The following table contains the linear thermal expansion coefficient at 300 K and transverse speed of sound of 6 crystals of space group P31m. None of the values are measured. They were obtained from calculations with PET-OMAD-S in UPET 0.3.1.

| crystal | linear thermal expansion at 300 K (×10⁻⁶/K) | transverse speed of sound (km/s) |
|---|---|---|
| Al6P5N | 3.5 | 4.1 |
| AlB5N6 | 2.1 | 8.8 |
| Al5BN6 | 3.1 | 6.4 |
| Al6As5N | 4.6 | 3.3 |
| Al6PN5 | 4.1 | 5.5 |
| Al6AsN5 | 3.7 | 5.0 |

In general, the transverse speed of sound is lower where the linear thermal expansion coefficient at 300 K is larger, with some exceptions. Not every pair follows this rule. With 4.1 ×10⁻⁶/K against 3.5 ×10⁻⁶/K, Al6PN5 has a larger linear thermal expansion coefficient at 300 K than Al6P5N, but its transverse speed of sound is higher: 5.5 km/s compared with 4.1 km/s. In this set, AlB5N6 stands at the top in transverse speed of sound, with 8.8 km/s, and Al6As5N at the bottom, with 3.3 km/s.